### Computed maximum gap near the Fermi level, maximum shift of a host atom and outward shift of the neighbours of point defects in crystals that contain aluminium

We look at 11 point defects in crystals that contain aluminium in this table. The maximum gap near the Fermi level, maximum shift of a host atom and outward shift of the neighbours were calculated with PBE, using VASP.

| crystal | crystal structure | defect | max. gap near the Fermi level (eV) | max. shift of a host atom (Å) | mean outward shift of neighbours (Å) |
|---|---|---|---|---|---|
| AlIn7N8 | P-42m | N vacancy (next to 1 Al), cell of 31 atoms | 0.77 | 0.4 | 0.4 |
| Al3Ga2InN6 | Cm | Al vacancy (site 1 of 3), cell of 35 atoms | 1.21 | 0.3 | 0.2 |
| InAlN2 | Pmc2_1 | In vacancy, cell of 31 atoms | 0.70 | 0.3 | 0.2 |
| ScAlGa2N4 | R3m | N vacancy (next to 6 Ga), +0.8% biaxial strain in the (0001) plane, cell of 31 atoms | 0.52 | 0.2 | 0.0 |
| AlGa2N3 | P6_3mc | Ga vacancy (site 2 of 2), cell of 35 atoms | 1.50 | 0.2 | 0.2 |
| Al3SbAs2 | Imm2 | As-on-Al antisite (next to 2 As and 2 Sb), cell of 30 atoms | 0.41 | 0.2 | 0.1 |
| Al2GaN3 | Cm | N vacancy (site 6 of 6), cell of 23 atoms | 2.11 | 0.1 | 0.0 |
| Sc4AlN5 | C2/m | N vacancy (next to 1 Al and 5 Sc), cell of 29 atoms | 0.31 | 0.1 | 0.1 |
| Al4GaInN6 | P3m1 | N vacancy (site 2 of 6), cell of 35 atoms | 1.33 | 0.1 | 0.1 |
| Sr2TaAlO6 | Fm-3m | Sr vacancy, cell of 39 atoms | 3.74 | 0.1 | 0.1 |
| YScAlN3 | C2/m | Al-on-Sc antisite (site 2 of 2), cell of 36 atoms | 0.57 | 0.1 | −0.1 |

The largest maximum gap near the Fermi level belongs to the Sr vacancy in Sr2TaAlO6 (3.74 eV). The smallest maximum gap near the Fermi level belongs to the N vacancy in Sc4AlN5 (0.31 eV). The maximum gap near the Fermi level and the outward shift of the neighbours do not follow each other in any clear way in this set. The mean maximum gap near the Fermi level is 0.47 eV for the 3 crystals that contain scandium. It is 1.47 eV for all the others.